### Computed values of mean nearest-neighbour distance and band gap for crystals that contain lutetium

The table below contains 10 crystals that contain lutetium, together with their mean nearest-neighbour distance and band gap as calculated in GPAW 26.7.0 with r2SCAN.

| crystal | structure | mean nearest-neighbour distance (Å) | band gap (eV) |
|---|---|---|---|
| LuTlSe2 | R-3m | 2.943 | 1.254 |
| NaLuS2 | R-3m | 2.740 | 2.696 |
| LuCuSn | P6_3mc | 2.729 | 0.000 |
| LuOs2Si2 | I4/mmm | 2.530 | 0.000 |
| La5LuO9 | P3m1 | 2.382 | 4.109 |
| LuN | rock salt | 2.370 | 0.237 |
| LuVSe4 | I4_1/amd | 2.358 | 0.488 |
| LuRh3C | Pm-3m | 2.237 | 0.000 |
| LuF3 | P-3m1 | 2.211 | 7.230 |
| LuScAl2O6 | Fm-3m | 1.972 | 2.131 |

Knowing the mean nearest-neighbour distance of a crystal in this table gives no clear indication of its band gap. Of all crystals listed, LuTlSe2 has the largest mean nearest-neighbour distance (2.943 Å), while LuScAl2O6 has the smallest (1.972 Å).